**Films with (100) faces that contain antimony, surface energy, electron affinity, minimum direct gap and ionisation energy**

For 11 films with (100) faces that contain antimony, the table gives the surface energy, electron affinity, minimum direct gap and ionisation energy as calculated with PBEsol in VASP 6.6.1.

| crystal | crystal structure | film | surface energy (J/m²) | electron affinity (eV) | minimum direct gap (eV) | ionisation energy (eV) |
|---|---|---|---|---|---|---|
| LiSbBr2F2(100) | Pmn2_1 | 7.8 Å | 0.09 | 3.6 | 3.10 | 6.695 |
| In5BiSb4(100) | Imm2 | 4.7 Å | 0.36 | 3.8 | 1.16 | 4.718 |
| AlIn4Sb5(100) | Imm2 | 4.6 Å | 0.41 | 3.8 | 1.23 | 4.884 |
| GaIn4Sb5(100) | Imm2 | 9.1 Å | 0.45 | 3.9 | 0.67 | 4.575 |
| AlGa4Sb5(100) | Imm2 | 4.3 Å | 0.49 | 3.9 | 1.20 | 4.887 |
| In5SbP4(100) | I-4m2 | 4.3 Å | 0.50 | 3.7 | 1.06 | 4.722 |
| Al2InSb3(100) | I-4m2 | 8.9 Å | 0.55 | 4.1 | 0.96 | 4.760 |
| AlGa2SbAs2(100) | I-4m2 | 4.1 Å | 0.55 | 3.9 | 1.01 | 4.944 |
| Al3Sb2P(100) | Imm2 | 8.4 Å | 0.67 | 4.3 | 1.07 | 5.166 |
| Ga5Sb4As(100) | I-4 | 19.0 Å | 0.73 | 4.1 | 0.76 | 4.750 |
| Al5Sb2P3(100) | I-4m2 | 8.1 Å | 0.74 | 4.4 | 0.85 | 4.921 |

The surface energy ranges from 0.09 J/m² for LiSbBr2F2(100) to 0.74 J/m² for Al5Sb2P3(100). The electron affinity and the surface energy tend to rise together. An exception: GaIn4Sb5(100), with a larger electron affinity than In5SbP4(100) (3.9 eV against 3.7 eV), has a surface energy of 0.45 J/m², which is lower than the 0.50 J/m² of In5SbP4(100). The 3 crystals that contain phosphorus have a mean surface energy of 0.64 J/m². The others have a mean of 0.45 J/m².